**Crystals that contain titanium: band gap and density**

We calculated the band gap and density of 7 crystals that contain titanium with LDA+U, using Quantum ESPRESSO. The results are summarized in the table.

<table>
<tr><th>crystal</th><th>band gap (eV)</th><th>density (g/cm³)</th></tr>
<tr><td>TiS2 (Fd-3m)</td><td>0.000</td><td>3.33</td></tr>
<tr><td>TiGeO4 (Cmmm)</td><td>1.489</td><td>5.23</td></tr>
<tr><td>KLaTi2O6 (Amm2)</td><td>2.116</td><td>5.30</td></tr>
<tr><td>KLaTi2O6 (Fm-3m)</td><td>2.012</td><td>5.33</td></tr>
<tr><td>BaCaZrTiO6 (F-43m)</td><td>2.680</td><td>5.36</td></tr>
<tr><td>Ba2ZrTiO6 (Fm-3m)</td><td>2.625</td><td>6.38</td></tr>
<tr><td>Ba2TiSiO6 (Fm-3m)</td><td>2.559</td><td>6.51</td></tr>
</table>

In most cases, a crystal whose density is higher also has a larger band gap. Compare Ba2TiSiO6 with BaCaZrTiO6: the density is 6.51 g/cm³ for Ba2TiSiO6 and 5.36 g/cm³ for BaCaZrTiO6, so Ba2TiSiO6 has the higher density. Its band gap, however, is smaller, 2.559 eV against 2.680 eV.